### Computed distance to the site's neighbours and change in volume per atom, point defects in crystals that contain antimony

Below are distance to the site's neighbours and change in volume per atom for 12 point defects in crystals that contain antimony. All values come from PBE calculations run in the unnamed code.

```
crystal        crystal structure                      defect  mean distance to neighbours (Å)  change in volume (%)
Ti4Co4SbAs3                P-43m  Sc-doped, cell of 24 atoms                           2.5604                 1.426
Ga4SbAsP2                   Amm2  Ge-doped, cell of 32 atoms                           2.4855                −0.127
Al4In4Sb3AsP4                R3m  Pb-doped, cell of 32 atoms                           2.7875                 1.505
Al2SbAs                       Cm                    16.7% Ge                           2.6969                 1.454
GaIn2Sb2As                    Cm  Mg-doped, cell of 36 atoms                           2.7488                 0.670
Ga5In3Sb8                     Pm  Sn-doped, cell of 32 atoms                           2.9066                 2.013
GaAlSb2                      R3m  Ge-doped, cell of 64 atoms                           2.5033                −0.698
Al2Ga2InSb5                  R3m  Sn-doped, cell of 40 atoms                           2.6702                −0.119
CaZn2Sb2                   P-3m1  In-doped, cell of 30 atoms                           2.8961                 1.806
In6SbAs2P3                  P31m  Fe-doped, cell of 36 atoms                           2.4463                −1.677
In2SbP                       R3m                    12.5% Cd                           2.7207                −1.160
ZnSb2O4                 P4_2/mbc   B-doped, cell of 28 atoms                           2.0079                −7.106
```

For most crystals, the larger the change in volume per atom, the larger the distance to the site's neighbours. Compare Sc-doped Ti4Co4SbAs3 and In2SbP with 12.5% Cd. With 1.426 %, the change in volume per atom of Sc-doped Ti4Co4SbAs3 is larger than the −1.160 % of In2SbP with 12.5% Cd, yet its distance to the site's neighbours, 2.5604 Å, is smaller than 2.7207 Å.